Calculated layer spacing, mean nearest-neighbour distance and band gap: sheets that contain sulfur

Calculated layer spacing, mean nearest-neighbour distance and band gap are given here for 9 sheets that contain sulfur. The method is PBE+D3, and the program is CP2K.

```
crystal                    form  layer spacing (Å)  mean nearest-neighbour distance (Å)  band gap (eV)
SnS2                   5 layers              5.816                                2.611          1.189
SnSeS                  3 layers              6.049                                2.667          0.725
Sn2Se3S                2 layers              6.068                                2.697          0.686
Cd2SbPS6               2 layers              6.657                                2.317          1.106
In2SeS                 3 layers              8.281                                2.610          0.871
Sb2S3                  3 layers              9.239                                2.724          0.451
Sb4Te3Se2S             2 layers              9.887                                2.922          0.391
Al2CuS4     parallel, S over Cu             11.910                                2.267          0.000
Bi2S2O                 2 layers             14.036                                2.532          0.713
```

At 2.922 Å, Sb4Te3Se2S has the largest mean nearest-neighbour distance in the table. At the other end stands Al2CuS4, with 2.267 Å. In this table the mean nearest-neighbour distance and the band gap show no clear relation.